Calculations with MACE-MPA-0+D3(BJ) in MACE provide the volume per atom and density of the 18 crystals of three elements compiled below. Unlike the other quantities, the mean atomic mass is obtained from the formula rather than from the calculations.

```
crystal          structure  volume per atom (Å³)  mean atomic mass (u)  density (g/cm³)
VFeSb         half-Heusler                  15.7                  76.2             8.07
Bi2Se2S               R-3m                  27.2                 121.6             7.42
ScTaO4                P2/c                  11.8                  48.3             6.83
Hf2SeS3              P-3m1                  22.2                  88.7             6.65
Zn3HgSe4                Pm                  24.4                  89.1             6.06
CsPbI3                Pnma                  44.7                 144.2             5.35
SnSeS               P6_3mc                  23.9                  76.6             5.33
Zn3BeO4               P3m1                  10.9                  33.6             5.14
Sn2SeS3                P-1                  23.0                  68.8             4.96
LiAg3Cl4             Pm-3m                  20.4                  59.0             4.80
NaNbO3                Amm2                  12.9                  32.8             4.23
Al2SbAs                R3m                  25.5                  62.7             4.08
TiSiC2              P6_3mc                  11.5                  25.0             3.59
TiRhCl6                 C2                  23.0                  45.4             3.29
Na3VO4               I-42m                  14.8                  23.0             2.57
KCaF3     cubic perovskite                  17.7                  27.2             2.55
Na2CO3                C2/m                  11.6                  17.7             2.53
SiGeO4               P-3m1                  19.0                  27.5             2.39
```

Crystals with a higher density tend to have a higher mean atomic mass. VFeSb and CsPbI3 depart from this tendency. VFeSb has the higher density (8.07 g/cm³ against 5.35 g/cm³), yet its mean atomic mass (76.2 u) is lower than that of CsPbI3 (144.2 u). Density equals the mean atomic mass divided by the volume per atom. For CsPbI3 the heavier atoms are more than offset by the larger volume per atom, 44.7 Å³ against 15.7 Å³ for VFeSb, so CsPbI3 is the less dense of the two. ScTaO4 and SnSeS do not follow the tendency either. The density of ScTaO4 (6.83 g/cm³) is higher than that of SnSeS (5.33 g/cm³), and the mean atomic mass of ScTaO4 (48.3 u) is nevertheless lower than that of SnSeS (76.6 u). The volume per atom is 23.9 Å³ for SnSeS and 11.8 Å³ for ScTaO4. This difference outweighs the heavier atoms of SnSeS, which is why SnSeS is the less dense crystal. For the 3 crystals that contain sodium, the density averages 3.11 g/cm³. The other crystals average 5.10 g/cm³. With 8.07 g/cm³, VFeSb shows the highest density of the crystals listed, whereas SiGeO4 shows the lowest density, 2.39 g/cm³. CsPbI3 (5.35 g/cm³) and SnSeS (5.33 g/cm³) are nearly matched in density. Their mean atomic mass, by contrast, is 144.2 u and 76.6 u, respectively.